Shear modulus and bulk modulus of selected crystals of three elements

For 12 crystals of three elements I calculated shear modulus and bulk modulus with PET-OMAD-S+D3(BJ). The runs were done in UPET, and the results are in the table. Unlike the other columns, mean atomic mass follows from the formula and was not calculated.

| crystal | mean atomic mass (u) | shear modulus (GPa) | bulk modulus (GPa) |
|---|---|---|---|
| CaTiO3 (cubic perovskite) | 27 | 112 | 190.08 |
| Si5PbC6 (Cm) | 35 | 132 | 195.64 |
| SiGe5N8 (I-4) | 36 | 102 | 204.04 |
| Al5InP6 (Cm) | 36 | 39 | 84.43 |
| YSc2N3 (I4/mmm) | 37 | 154 | 192.47 |
| YScCl6 (R3) | 43 | 8 | 15.42 |
| WMo3O8 (P-6m2) | 50 | 57 | 100.14 |
| HfSiC2 (R3m) | 58 | 53 | 171.85 |
| GaInP2 (P-4m2) | 62 | 34 | 76.75 |
| Cd2SeS (P-4m2) | 84 | 14 | 60.76 |
| Zn3Te2Se (P3m1) | 88 | 25 | 58.08 |
| As2Te2Se (R3m) | 97 | 23 | 59.92 |

Shear modulus ranges from 8 GPa for YScCl6 to 154 GPa for YSc2N3. There is a positive tendency between bulk modulus and shear modulus. Where the bulk modulus is higher, the shear modulus is mostly higher too. SiGe5N8 and YSc2N3 do not fit the tendency. The bulk modulus of SiGe5N8 is higher (204.04 GPa against 192.47 GPa), while its shear modulus is lower (102 GPa against 154 GPa).